## Table of minimum direct gap, electron affinity, surface energy and mean nearest-neighbour distance for films with (100) faces

This table holds 11 films with (100) faces. Each row gives the minimum direct gap, electron affinity, surface energy and mean nearest-neighbour distance, calculated with PBE in GPAW 26.7.0.

```
crystal          crystal structure    film  minimum direct gap (eV)  electron affinity (eV)  surface energy (J/m²)  mean nearest-neighbour distance (Å)
As2Te3(100)                   C2/m  13.9 Å                    0.671                    4.29                    0.0                                2.739
Cs2PdI6(100)                I4/mmm  18.5 Å                    0.485                    5.40                    0.1                                3.004
AlGaS3(100)                   C2/m  22.7 Å                    1.442                    4.65                    0.2                                2.331
NbCuO3(100)                   C2/m   5.1 Å                    1.875                    4.16                    0.2                                1.847
CuAgAs2Te2(100)             Pmn2_1   6.5 Å                    0.794                    3.98                    0.2                                2.530
Zn3Te2S(100)                 I-4m2   6.3 Å                    1.381                    3.84                    0.3                                2.478
Zn3SO2(100)                   Imm2   3.5 Å                    2.541                    3.71                    0.4                                1.954
Ga5Sb4As(100)                 Imm2   8.7 Å                    0.801                    3.99                    0.5                                2.601
MgZn2SeS2(100)               I-4m2   6.0 Å                    2.161                    3.59                    0.5                                2.361
In5As2P3(100)                 Imm2   6.4 Å                    0.813                    4.45                    0.6                                2.579
GaB2As3(100)                  Imm2   7.2 Å                    0.512                    4.53                    0.8                                2.128
```

The mean nearest-neighbour distance and the minimum direct gap tend to move in opposite directions. A larger mean nearest-neighbour distance usually goes with a smaller minimum direct gap. An exception is In5As2P3(100) against GaB2As3(100). Its mean nearest-neighbour distance is larger (2.579 Å against 2.128 Å), yet its minimum direct gap is larger (0.813 eV against 0.512 eV). Cs2PdI6(100) shows the smallest minimum direct gap, 0.485 eV. Zn3SO2(100) shows the largest, 2.541 eV.